**Computed density, formation energy and volume per atom for crystals that contain titanium**

Runs in Quantum ESPRESSO with PBE gave the density, formation energy and volume per atom of the 14 crystals that contain titanium listed in the table. Mean atomic masses were taken from the formulas, not from the calculations.

```
crystal	structure	density (g/cm³)	mean atomic mass (u)	formation energy (eV/atom)	volume per atom (Å³)
SrLiTiH6	F-43m	2.2	16	-0.20	12.5
Ti5CN4	Immm	5.3	31	-1.59	9.7
Ti6CN5	C2/m	5.3	31	-1.62	9.7
Ca2TiRuO6	P4/mmm	4.6	33	-2.40	11.8
NaLaTi2O6	P4/mmm	4.9	35	-3.02	11.9
SrCaZrTiO6	P4/n	4.7	36	-3.19	12.8
Sr4Zr3TiO12	Im-3m	5.1	43	-3.22	13.9
Zr3Ti2N5	C2/m	6.5	44	-1.70	11.2
TiAlCoNi	P4mm	6.3	48	-0.50	12.8
TiAlCo2	P4/mmm	6.4	48	-0.53	12.5
HfTiV2Se8	Cmm2	5.8	80	-0.79	22.9
Zr2HfTiSe8	P-4m2	6.1	87	-0.98	23.6
YZrHfTi	Cm	7.2	102	0.13	23.6
TiTl2CdTe4	I-42m	6.7	135	-0.44	33.5
```

Mean volume per atom: 23.4 Å³ for the 3 crystals that contain hafnium, 13.8 Å³ for the others. The table showed a tendency for the mean atomic mass to be higher in crystals whose volume per atom was larger. Against this tendency, the mean atomic mass of SrLiTiH6 (16 u) was lower than that of Zr3Ti2N5 (44 u), even though SrLiTiH6 had the larger volume per atom (12.5 Å³ against 11.2 Å³). Another exception was found for Sr4Zr3TiO12 and TiAlCo2. Sr4Zr3TiO12 showed a larger volume per atom than TiAlCo2, 13.9 Å³ against 12.5 Å³, while its mean atomic mass was lower, 43 u against 48 u. The densities from PBE were likely slightly too low, since this method usually gives volumes slightly larger than measured.